## Distance to the site's neighbours and change in volume per atom of point defects in crystals that contain aluminium

The table gives the distance to the site's neighbours and change in volume per atom calculated for 13 point defects in crystals that contain aluminium. The calculations were performed with the unnamed code at the r2SCAN level.

| crystal | crystal structure | defect | mean distance to neighbours (Å) | change in volume (%) |
|---|---|---|---|---|
| Al5W | P6_322 | In-doped, cell of 36 atoms | 2.8350 | 1.360 |
| Ti5Al2C3 | R-3m | 11.1% N | 2.1164 | −0.644 |
| Ti4AlN3 | P6_3/mmc | 4.17% C | 2.1234 | 0.097 |
| Zn2Al7 | P-31m | Ni-doped, cell of 27 atoms | 2.7327 | −1.910 |
| Al6Ge5 | R-3c | P-doped, cell of 66 atoms | 2.5790 | −0.385 |
| Zn3Al2Se6 | R3 | 8.33% In | 2.7296 | 2.190 |
| Al2GaN3 | P3m1 | Mg-doped, cell of 48 atoms | 2.0260 | 0.892 |
| AlGaSbAs | Pmm2 | Si-doped, cell of 32 atoms | 2.4395 | −0.167 |
| Y2AlSi2 | Immm | 10% Ga | 2.5583 | 0.638 |
| AlGa7Pt4 | P-43m | Cd-doped, cell of 48 atoms | 2.7283 | 0.754 |
| Al5SbAs3P | R3m | Sn-doped, cell of 40 atoms | 2.5877 | 1.278 |
| AlN | zinc blende | Ni-doped, cell of 54 atoms | 1.9406 | 0.209 |
| Al | I4/mmm | 6.25% Ru | 2.7586 | −2.933 |

The smallest change in volume per atom is obtained for Al with 6.25% Ru, with −2.933 %, and the largest for Zn3Al2Se6 with 8.33% In, with 2.190 %. No clear relation between the distance to the site's neighbours and the change in volume per atom is apparent in this table. For Ni-doped Zn2Al7 and Zn3Al2Se6 with 8.33% In, the distance to the site's neighbours is practically identical, at 2.7327 Å and 2.7296 Å, whereas the change in volume per atom differs markedly, at −1.910 % and 2.190 %.